**The maximum gap near the Fermi level and change in volume per atom of point defects in crystals that contain indium, calculated**

Calculated values of maximum gap near the Fermi level and change in volume per atom follow for 11 point defects in crystals that contain indium. Method: PBEsol. Program: unnamed code.

| crystal | crystal structure | defect | max. gap near the Fermi level (eV) | change in volume (%) |
|---|---|---|---|---|
| Al2GaInN4 | Cm | S-doped, cell of 32 atoms | 1.4 | 4.481 |
| Al2GaInO6 | R3 | Mo-doped, cell of 40 atoms | 2.7 | 2.634 |
| AlIn3N4 | Pm | Zn-doped, cell of 32 atoms | 0.4 | 0.823 |
| In2Ge2O7 | Fd-3m | Ga-doped, cell of 44 atoms | 1.3 | 0.620 |
| Sc3Ga2InN6 | Cm | Zn-doped, cell of 24 atoms | 1.4 | 0.491 |
| Al2InAsP2 | P3m1 | Se-doped, cell of 54 atoms | 1.3 | 0.062 |
| AlGaIn2N4 | Cm | 16.7% Si | 0.7 | −0.460 |
| Mg2InPN4 | Pmn2_1 | Ge-doped, cell of 64 atoms | 1.5 | −0.550 |
| Ga3InCu4O8 | P2/m | Al-doped, cell of 32 atoms | 0.8 | −1.017 |
| InBiO3 | R3c | Ti-doped, cell of 40 atoms | 2.6 | −2.666 |
| ScInN2 | P3m1 | 25% Ti | 1.1 | −8.543 |

There is no clear relation between the maximum gap near the Fermi level and the change in volume per atom in this table. The smallest change in volume per atom is that of ScInN2 with 25% Ti, −8.543 %. The largest is that of S-doped Al2GaInN4, 4.481 %.